The table lists defect formation energy and maximum gap near the Fermi level for 9 point defects in crystals that contain germanium. I calculated every value with LDA, running GPAW.

```
crystal    crystal structure                                               defect  defect formation energy (eV)  max. gap near the Fermi level (eV)
Mg2SiGeN4               P2_1                         Ge vacancy, cell of 31 atoms                           9.9                               2.911
Si9Ge3N16                 P1           N vacancy (site 8 of 16), cell of 27 atoms                           5.9                               2.109
HfGeSn2O8               Cmm2            O vacancy (site 1 of 4), cell of 23 atoms                           4.6                               2.103
GeO2                P4_2/mnm                     H interstitial, cell of 25 atoms                           1.5                               1.956
Si5GeN8                   Pm            N vacancy (site 2 of 8), cell of 27 atoms                           4.8                               1.466
Ge4SN4O                   Cm            N vacancy (site 2 of 2), cell of 29 atoms                           3.1                               1.076
Si5Ge                   C2/m                         Ge vacancy, cell of 23 atoms                           3.1                               0.402
GeSnSeS3                C2/m  S vacancy (next to 2 Ge and 1 Sn), cell of 23 atoms                           1.1                               0.277
Ge2SeS                   R3m                  Ge-on-Se antisite, cell of 28 atoms                           1.7                               0.245
```

Looking at defect formation energy, the Ge vacancy in Mg2SiGeN4 comes out highest at 9.9 eV and the S vacancy in GeSnSeS3 lowest at 1.1 eV. On the whole, the defect formation energy rises with the maximum gap near the Fermi level in this table. Compare the H interstitial in GeO2 with the Ge vacancy in Si5Ge. The maximum gap near the Fermi level of the H interstitial in GeO2 is larger (1.956 eV against 0.402 eV), and still its defect formation energy of 1.5 eV is lower than that of the Ge vacancy in Si5Ge, which is 3.1 eV. A mean defect formation energy of 5.9 eV holds for the 4 crystals that contain silicon, compared with 2.4 eV for the others.

The defect energies are for neutral defects, with atoms exchanged with the pure elements.